**Values of substitution energy and density of states near the Fermi level for a set of mercury-doped crystals that contain aluminium**

Below are the substitution energy and density of states near the Fermi level of 8 mercury-doped crystals that contain aluminium. None of these numbers comes from experiment. They were all calculated in the unnamed plane-wave code at the HSE06 level.

| crystal | crystal structure | defect | substitution energy (eV) | DOS within 0.4 eV of the Fermi level (states/eV per atom) |
|---|---|---|---|---|
| TiAl2 | I4_1/amd | Hg-doped, cell of 24 atoms | 0.88 | 0.325 |
| Al2GaCo3 | P4/mmm | Hg-doped, cell of 24 atoms | 2.39 | 0.181 |
| AlCu | C2/m | Hg-doped, cell of 30 atoms | 0.66 | 0.165 |
| Al5Mo | R-3c | Hg-doped, cell of 48 atoms | 1.13 | 0.181 |
| La2MgZn3Al4 | P-4m2 | Hg-doped, cell of 30 atoms | 0.21 | 0.286 |
| Al3Ni2 | P-3m1 | Hg-doped, cell of 30 atoms | 1.69 | 0.236 |
| TaAl3 | I4/mmm | Hg-doped, cell of 36 atoms | 1.48 | 0.158 |
| NbAl3 | I4/mmm | Hg-doped, cell of 36 atoms | 1.35 | 0.179 |

Start with the extremes. Hg-doped TiAl2 has the highest density of states near the Fermi level in the table, at 0.325 states/eV per atom. Hg-doped TaAl3 has the lowest, at 0.158 states/eV per atom. In this table, knowing the density of states near the Fermi level of a crystal tells you little about its substitution energy. The two are not clearly linked. A similar density of states near the Fermi level does not mean a similar substitution energy. Hg-doped Al2GaCo3 and Hg-doped NbAl3 show this. The density of states near the Fermi level is 0.181 states/eV per atom against 0.179 states/eV per atom, but the substitution energy is 2.39 eV against 1.35 eV.